### Crystals of space group Fd-3m: Sommerfeld coefficient and quasiparticle mass enhancement

For 6 crystals of space group Fd-3m, the Sommerfeld coefficient and quasiparticle mass enhancement were calculated with PBEsol+DMFT using w2dynamics and are given below. The geometries were taken from an earlier relaxation with r2SCAN. The DMFT results are for the paramagnetic state at 600 K. The column of mean atomic mass is taken from the formulae and does not depend on the calculations.

```
crystal  mean atomic mass (u)  Sommerfeld coefficient γ (mJ/(K²·mol of atoms))  mass enhancement
Nb                         93                                             2.41               1.1
TiW                       116                                             4.32               1.2
VW                        117                                             2.84               1.2
NbW                       138                                             1.49               1.1
WMo                       140                                             1.50               1.0
AuPd                      152                                             1.25               1.1
```

In most cases, the mean atomic mass is lower where the Sommerfeld coefficient is larger. An exception is formed by TiW and Nb: TiW has the larger Sommerfeld coefficient (4.32 mJ/(K²·mol of atoms) against 2.41 mJ/(K²·mol of atoms)), yet its mean atomic mass is higher (116 u against 93 u). The Sommerfeld coefficient ranges from 1.25 mJ/(K²·mol of atoms) for AuPd to 4.32 mJ/(K²·mol of atoms) for TiW.